Calculated minimum direct gaps for crystals of space group I4mm

This table collects calculated minimum direct gaps for 9 crystals of space group I4mm, obtained with PBEsol in GPAW. Before these calculations, the structures were relaxed with a different method, PBE. The mean atomic mass in the table is not a calculated result but follows directly from the formula.

```
crystal    minimum direct gap (eV)  mean atomic mass (u)
YScInN3                        0.6                    48
Ca4BiPO                        1.2                    59
TaNbO5                         1.2                    51
WSiO5                          1.6                    42
Cs2SnICl5                      1.6                    77
WGeO5                          2.0                    48
TiSnPb2O6                      2.1                    68
BaTi2PbO6                      2.1                    54
CaLaGaO4                       3.6                    45
```

No clear connection between the minimum direct gap and the mean atomic mass can be seen in this table. Among these crystals, the minimum direct gap is largest for CaLaGaO4 (3.6 eV) and smallest for YScInN3 (0.6 eV).